Computed band gap, effective hole mass and density for a set of crystals of space group P6_3mc

Calculated band gap, effective hole mass and density are given below for 12 crystals of space group P6_3mc. All values were obtained with PBE using VASP 6.6.1.

```
crystal   band gap (eV)  hole mass (mₑ)  density (g/cm³)
In2BN3              0.3            0.14            6.154
LiZnSb              0.4            0.16            5.168
CdS                 1.1            0.31            4.584
GeSnC2              1.2            0.32            6.242
ZnO                 0.6            0.37            5.449
MgTe                2.3            0.46            3.660
MgSe                2.5            0.56            3.187
MgS                 3.4            0.77            2.030
La4MgS6O            2.8            0.86            4.855
Al2BN3              4.3            0.87            3.232
MgO                 3.5            1.07            2.742
Mg2Sn3O8            2.0            3.15            5.402
```

Mg2Sn3O8 has the largest effective hole mass in the table, at 3.15 mₑ, while In2BN3 has the smallest, at 0.14 mₑ. On the whole, the effective hole mass tends to be larger where the band gap is larger. MgS and Mg2Sn3O8 run against this trend. The band gap of MgS is larger (3.4 eV versus 2.0 eV), while its effective hole mass is smaller (0.77 mₑ versus 3.15 mₑ). Crystals that contain oxygen, of which there are 4, have a mean effective hole mass of 1.36 mₑ. The rest average 0.45 mₑ.